## Table of band gaps for crystals that contain oxygen

We computed the band gaps of 11 crystals that contain oxygen at the r2SCAN level in VASP, and the table gathers the values. We used structures that had previously been relaxed with PBEsol. The mean atomic mass is not produced by the calculations but is fixed by the formula.

| crystal | band gap (eV) | mean atomic mass (u) |
|---|---|---|
| Ca2TiMoO6 (P4/mmm) | 0.000 | 32.00 |
| Li2NbSbO6 (R3) | 3.526 | 32.45 |
| LaAlO3 (Imma) | 4.336 | 42.78 |
| MgO (Pm-3n) | 3.377 | 20.15 |
| Ba2ScTaO6 (P4/mmm) | 3.337 | 59.66 |
| LaScTa2O8 (Cm) | 3.869 | 56.15 |
| Ta3WO8 (P2/m) | 0.000 | 71.22 |
| LiCo2AgO4 (C2/m) | 1.309 | 37.08 |
| Ca2SnO4 (Pbam) | 3.444 | 37.55 |
| ScNO4 (I4_1/amd) | 3.883 | 20.49 |
| LaSc2BiO6 (P-3m1) | 1.772 | 53.38 |

With a nearly equal band gap (3.377 eV versus 3.337 eV), MgO and Ba2ScTaO6 still have a markedly different mean atomic mass, 20.15 u versus 59.66 u. We find no clear relation between the band gap and the mean atomic mass in this table.

The calculations do not establish that every crystal in this set can be made. Some exist only on paper.